Below are 9 crystals that contain calcium. For each one the minimum optical phonon frequency and maximum zone-centre phonon frequency without LO shift were calculated with SevenNet-0, using SevenNet 0.13.0.

```
crystal     structure  min. optical phonon at Γ (cm⁻¹)  max. phonon at Γ, no LO shift (cm⁻¹)
SrCaNbSnO6       P4mm                            -76.2                                 632.6
KCaBi          P4/nmm                             41.1                                 164.5
Ca3PbF8         Pm-3m                             74.7                                 371.9
Ca2Sc2O5         Ima2                            -88.6                                 708.8
CaScGaC2        P-4m2                            -74.5                                 521.0
Ca2LaTaO6        Pmm2                           -144.6                                 799.4
SrCaRuSnO6       P4mm                            -53.0                                 684.7
Ca2PbCl6        P-3m1                             37.4                                 221.0
CaNbSnPbO6      F-43m                           -174.3                                 755.2
```

Of all the crystals, Ca3PbF8 has the highest minimum optical phonon frequency. It is 74.7 cm⁻¹. At the other end stands CaNbSnPbO6, with -174.3 cm⁻¹. As a rule, the maximum zone-centre phonon frequency without LO shift is lower in the crystals whose minimum optical phonon frequency is higher. The rule is not strict. The trend fails for Ca3PbF8 and KCaBi. Their minimum optical phonon frequency values are 74.7 cm⁻¹ and 41.1 cm⁻¹. Their maximum zone-centre phonon frequency without LO shift values are 371.9 cm⁻¹ and 164.5 cm⁻¹. The maximum zone-centre phonon frequency without LO shift of Ca3PbF8 is higher, although its minimum optical phonon frequency is higher. Split the table in two. The 5 crystals that contain oxygen have a mean minimum optical phonon frequency of -107.3 cm⁻¹. The rest have 19.7 cm⁻¹.

Some entries in the table carry a minus sign. These are imaginary frequencies, written as negative numbers. We conclude that the structure is not stable in this form.